Point defects in crystals that contain aluminium: outward shift of the neighbours, density of states near the Fermi level, maximum shift of a host atom and defect formation energy

The table below lists the outward shift of the neighbours, density of states near the Fermi level, maximum shift of a host atom and defect formation energy of 9 point defects in crystals that contain aluminium, all calculated at the PBEsol level with VASP 6.6.1.

```
crystal   crystal structure                                                            defect  mean outward shift of neighbours (Å)  DOS within 0.4 eV of the Fermi level (states/eV per atom)  max. shift of a host atom (Å)  defect formation energy (eV)
AlAuO2                 R-3m                               Al-on-Au antisite, cell of 28 atoms                                 -0.08                                                      0.112                          0.079                        -1.927
AlRe2B2                Cmmm                                       B vacancy, cell of 24 atoms                                 -0.11                                                      0.302                          0.110                        -0.768
TiAl6W                 C2/m  Ti-on-Al antisite (next to 8 Al, 2 Ti and 2 W), cell of 24 atoms                                  0.01                                                      0.346                          0.109                         0.032
Al5Ag3                 Amm2                        Al vacancy (site 1 of 4), cell of 31 atoms                                 -0.04                                                      0.335                          0.086                         0.603
Al8CdCu3               Cmmm        Al vacancy (next to 6 Al, 1 Cd and 3 Cu), cell of 23 atoms                                 -0.23                                                      0.315                          2.242                         0.827
AlPd6BBi                P-6                       Pd vacancy (10-fold site), cell of 26 atoms                                  0.24                                                      0.353                          0.274                         1.542
Al10WMo                P312                        Al vacancy (site 4 of 5), cell of 35 atoms                                 -0.03                                                      0.280                          0.137                         2.049
NbAl2Ru3               Cmmm                               Ru-on-Nb antisite, cell of 24 atoms                                  0.00                                                      0.582                          0.070                         2.276
V2AlC              P6_3/mmc                                C-on-Al antisite, cell of 32 atoms                                 -0.06                                                      0.589                          0.135                         4.240
```

- Of the crystals in the table, the C-on-Al antisite in V2AlC has the highest defect formation energy, at 4.240 eV, and the Al-on-Au antisite in AlAuO2 the lowest, at -1.927 eV.
- In most cases, the crystal with the higher defect formation energy of a given pair is also the one with the higher density of states near the Fermi level.
- Compare the Al vacancy in Al10WMo with the Ti-on-Al antisite in TiAl6W. With 2.049 eV against 0.032 eV, the Al vacancy in Al10WMo has a higher defect formation energy, yet its density of states near the Fermi level of 0.280 states/eV per atom is lower than the 0.346 states/eV per atom of the Ti-on-Al antisite in TiAl6W.